Table of formation energy and elastic constant C44 for crystals that contain tungsten

Below are formation energy and elastic constant C44 of 14 crystals that contain tungsten. We calculated them with MACE 0.3.16 at the MACE-MPA-0 level.

```
crystal            formation energy (eV/atom)  C44 (GPa)
WMo7N8 (P-6m2)                         -0.386     194.87
PtW3 (Pm-3n)                           -0.046      60.67
TaW (CsCl type)                        -0.109      75.51
W3Mo5N8 (P-6m2)                        -0.351     205.55
TaWSi2 (P4/mmm)                         0.284      15.27
Co3Ru2W (P3m1)                          0.175      82.99
WSiC2 (I-42d)                           0.273      75.33
WSiC2 (P-4m2)                           0.232      74.27
HfWSi (I4mm)                           -0.256      63.00
Hf2WC3 (I4/mmm)                        -0.635     176.89
TaAl5CuW (P4/mmm)                      -0.161     107.99
Ta3WC4 (Pm-3m)                         -0.429     159.64
Hf2V2WC5 (R-3m)                        -0.518     216.53
TaIr2W (P4/mmm)                        -0.434     141.99
```

Crystals with a higher elastic constant C44 mostly have a lower formation energy. Compare Co3Ru2W (elastic constant C44 82.99 GPa, formation energy 0.175 eV/atom) with HfWSi (elastic constant C44 63.00 GPa, formation energy -0.256 eV/atom). Here the crystal with the higher elastic constant C44 has the higher formation energy. Of all entries, Hf2V2WC5 has the highest elastic constant C44, 216.53 GPa. TaWSi2 has the lowest one, 15.27 GPa. TaW has an elastic constant C44 of 75.51 GPa and WSiC2 (I-42d) one of 75.33 GPa. Their formation energy values, -0.109 eV/atom and 0.273 eV/atom, lie well apart.